For this comparison I took 10 crystals of space group Imm2 and calculated their minimum optical phonon frequency and shear modulus with PET-MAD-S 1.6, using UPET 0.3.1.

```
crystal       min. optical phonon at Γ (cm⁻¹)  shear modulus (GPa)
Si4SnC                                    116                   58
Nb2GeSe                                   142                   88
HfTiW2Mo2                                 130                   78
PdPtBr8                                    22                    7
Al2In3Sb3As2                               37                   26
Al2GaBi2P                                  47                   29
In2BSb2As                                  47                   26
Zn3Cd2TeSe4                                33                   22
Si4GeC                                    125                   67
GaInBSb3                                   47                   31
```

The highest shear modulus in the table belongs to Nb2GeSe, at 88 GPa, and the lowest to PdPtBr8, at 7 GPa. I see a general tendency for the shear modulus to be higher when the minimum optical phonon frequency is higher. It is a tendency, not a law.

Calculations like these cannot tell us whether all of these crystals can actually be made, and some of them exist only on paper.